Results for crystals that contain gallium: mean nearest-neighbour distance, density and formation energy

The table lists the mean nearest-neighbour distance, density and formation energy of 15 crystals that contain gallium, which we calculate with MACE-MPA-0 in MACE. The mean atomic mass does not come from the calculations. It follows from the formula.

| crystal | structure | mean nearest-neighbour distance (Å) | mean atomic mass (u) | density (g/cm³) | formation energy (eV/atom) |
|---|---|---|---|---|---|
| MnGaAgPt | F-43m | 2.73 | 106.90 | 11.341 | -0.2462 |
| Ga4SbAs2P | Pm | 2.46 | 72.68 | 4.955 | -0.2892 |
| Mn2GaInNi4 | R-3m | 2.49 | 66.15 | 8.342 | -0.2040 |
| AlGaIn6S8 | Amm2 | 2.51 | 65.13 | 4.016 | -0.5647 |
| Ga6AsP5 | C2 | 2.39 | 54.01 | 4.208 | -0.4200 |
| AlGaNi2 | P4/mmm | 2.51 | 53.52 | 7.284 | -0.5115 |
| YGa2InN4 | I-4m2 | 2.07 | 49.90 | 6.822 | -0.3385 |
| AlGaIn2N4 | P3m1 | 2.00 | 47.80 | 5.867 | -0.3962 |
| Ga3P2N | Imm2 | 2.12 | 47.52 | 4.517 | -0.3183 |
| GaIn2BN4 | P3m1 | 1.86 | 45.78 | 6.170 | 0.0447 |
| NbGaO4 | C2/m | 1.91 | 37.77 | 4.819 | -2.4459 |
| Ga2BC2 | I4/mmm | 1.72 | 34.86 | 5.150 | 0.5759 |
| ScGaO3 | R3 | 2.00 | 32.54 | 4.724 | -2.7333 |
| Be2AlGa3O8 | Pm | 1.74 | 27.30 | 3.987 | -2.4414 |
| Al2GaBN4 | P3m1 | 1.78 | 23.82 | 4.068 | -0.8898 |

The mean nearest-neighbour distance and the mean atomic mass tend to move together: where the mean nearest-neighbour distance is larger, the mean atomic mass is usually higher too. AlGaNi2 departs from this tendency. Its mean nearest-neighbour distance is larger than that of Ga4SbAs2P (2.51 Å against 2.46 Å), but its mean atomic mass is lower (53.52 u against 72.68 u). The mean nearest-neighbour distance spans from 1.72 Å for Ga2BC2 to 2.73 Å for MnGaAgPt.